## Mean nearest-neighbour distance, electron affinity and minimum direct gap, computed for films that contain oxygen

Listed here are 8 films that contain oxygen with their mean nearest-neighbour distance, electron affinity and minimum direct gap. The values come from calculations with HSE06, run in the unnamed plane-wave code.

```
crystal        crystal structure    film  mean nearest-neighbour distance (Å)  electron affinity (eV)  minimum direct gap (eV)
YTaO4(110)                  C2/c   9.5 Å                                1.949                   1.039                    5.194
ZnMoO4(110)                 P2/c   3.6 Å                                1.772                   3.808                    4.908
YVO4(101)                 I4_1/a  13.7 Å                                1.793                   2.263                    4.703
NbGaO4(010)                 P2/c  16.7 Å                                1.890                   3.933                    4.511
Li2O(311)           antifluorite  18.0 Å                                1.901                   1.167                    4.209
AlAgO2(10-10)           P6_3/mmc  12.5 Å                                1.940                   3.388                    3.363
MgNiO3(0001)                 R-3   4.5 Å                                1.852                   2.290                    3.363
Zn2GaNO2(100)             Cmc2_1   4.8 Å                                1.900                   3.091                    3.008
```

The minimum direct gap gives little guide to the electron affinity here. Between Zn2GaNO2(100), at 3.008 eV, and YTaO4(110), at 5.194 eV, lie all other minimum direct gaps of the table.